## The ionisation energy, electron affinity and band gap of films with (100) faces

For this exercise, the ionisation energy, electron affinity and band gap of 18 films with (100) faces were calculated with r2SCAN, using the unnamed code, and collected in the table below. The calculations started from structures that had been relaxed with PBE.

```
crystal          crystal structure             film  ionisation energy (eV)  electron affinity (eV)  band gap (eV)
Si2GeC(100)                 Pmn2_1           12.4 Å                     5.2                    4.83           0.34
PdSeS(100)                  Pca2_1            5.8 Å                     5.6                    4.73           0.87
TiWO5(100)                  Pmn2_1            7.6 Å                     7.3                    4.72           2.55
TiNbO4(100)                P-42_1m            9.5 Å                     4.9                    4.61           0.26
Pb6Te2SeS3(100)               C2/m            6.6 Å                     4.6                    4.33           0.24
CuAsS(100)                    Pnma           11.4 Å                     4.5                    4.15           0.35
GaIn4Bi5(100)                I-4m2            9.6 Å                     4.3                    4.07           0.22
CuAgAs2S2(100)              Pmn2_1            5.8 Å                     5.2                    3.88           1.29
GaIn2As2N(100)                Imm2            3.9 Å                     5.5                    3.75           1.79
Ge4Sn(100)                    C2/m  6.1 Å, H-capped                     4.9                    3.61           1.34
SrCaTi2O6(100)               I-42m            8.2 Å                     6.4                    3.59           2.78
SrTiO3(100)                 I4/mcm           11.1 Å                     6.5                    3.58           2.89
In5AsP4(100)                  Imm2            4.2 Å                     5.6                    3.51           2.06
Li3PSe2S2(100)             P-42_1m            6.2 Å                     6.2                    3.38           2.80
HfWO4(100)                     P-1           10.0 Å                     3.5                    3.28           0.24
MgCoO2(100)                 Pmn2_1            6.6 Å                     4.1                    3.22           0.89
Al2O3(100)                    Pbcn            7.1 Å                     6.4                    1.73           4.67
KLaHf2O6(100)                 Imm2            5.9 Å                     5.5                    1.58           3.94
```

At one end of the range stood Al2O3(100), with a band gap of 4.67 eV, the largest band gap in the table. At the other end stood GaIn4Bi5(100), with 0.22 eV. Crystals with a higher ionisation energy mostly had a larger band gap as well, though the tendency was not strict. This did not hold for TiWO5(100) and KLaHf2O6(100). Although the ionisation energy was higher for TiWO5(100) (7.3 eV) than for KLaHf2O6(100) (5.5 eV), the band gap of TiWO5(100) (2.55 eV) was smaller than that of KLaHf2O6(100) (3.94 eV).